Results for crystals that contain vanadium: density of states near the Fermi level and volume per atom

The table below contains 12 crystals that contain vanadium, together with their density of states near the Fermi level and volume per atom as calculated in VASP with AM05.

| crystal | DOS within 0.2 eV of the Fermi level (states/eV per atom) | volume per atom (Å³) |
|---|---|---|
| V6FeGe (Pm-3) | 0.92 | 12.541 |
| TiVGe (I4/mmm) | 0.56 | 14.617 |
| Nb2VCN2 (Amm2) | 0.50 | 10.191 |
| VSi2 (Fddd) | 0.49 | 12.374 |
| V2In (I4/mmm) | 0.72 | 15.525 |
| V6RuGe (Pm-3) | 0.87 | 13.047 |
| MgVN2 (P6_3/mmc) | 0.47 | 8.961 |
| V6OsGe (Pm-3) | 0.82 | 13.123 |
| Ta2VCN2 (Amm2) | 0.21 | 10.886 |
| LaVO3 (cubic perovskite) | 0.54 | 11.371 |
| TaVC2 (P4/mmm) | 0.49 | 9.971 |
| V3B2 (P4/mbm) | 0.37 | 9.617 |

- The volume per atom is largest for V2In, at 15.525 Å³, and smallest for MgVN2, at 8.961 Å³.
- In most cases, the crystals with a larger volume per atom are also those with a higher density of states near the Fermi level.
- The tendency does not hold for every pair. For TiVGe, the volume per atom is larger than for V6FeGe (14.617 Å³ and 12.541 Å³), but the density of states near the Fermi level is lower (0.56 states/eV per atom and 0.92 states/eV per atom).
- A further exception is V2In. Its volume per atom of 15.525 Å³ is larger than the 13.047 Å³ of V6RuGe, yet its density of states near the Fermi level, 0.72 states/eV per atom, is lower than that of V6RuGe (0.87 states/eV per atom).
- The 3 crystals that contain nitrogen have a mean volume per atom of 10.013 Å³, while the others have a mean of 12.465 Å³.
- For V6FeGe and VSi2, the volume per atom is nearly equal (12.541 Å³ and 12.374 Å³), while the density of states near the Fermi level differs markedly (0.92 states/eV per atom and 0.49 states/eV per atom).